# Calculated values of lattice parameter c and Young's modulus for crystals of space group R-3m

Using r2SCAN+D3(BJ)-ATM in the unnamed plane-wave code, we calculate the lattice parameter c and Young's modulus for each of 7 crystals of space group R-3m. The table shows the values.

```
crystal	c (Å)	Young's modulus (GPa)
CdCl2	17.61	27.46
ZnCl2	17.60	33.10
MgCl2	17.61	33.29
GaS	23.37	53.72
MgZn3Sn2O8	14.92	156.48
Mg3ZnSn2O8	14.80	178.38
Ge3Sn3N8	14.91	350.90
```

In most cases, a higher Young's modulus goes with a smaller lattice parameter c. GaS and ZnCl2 go against this tendency: GaS has the higher Young's modulus (53.72 GPa against 33.10 GPa), yet its lattice parameter c is larger, 23.37 Å against 17.60 Å. Of all entries, Ge3Sn3N8 shows the highest Young's modulus (350.90 GPa) and CdCl2 the lowest Young's modulus (27.46 GPa). The 3 crystals that contain tin have a mean Young's modulus of 228.59 GPa, the others one of 36.89 GPa.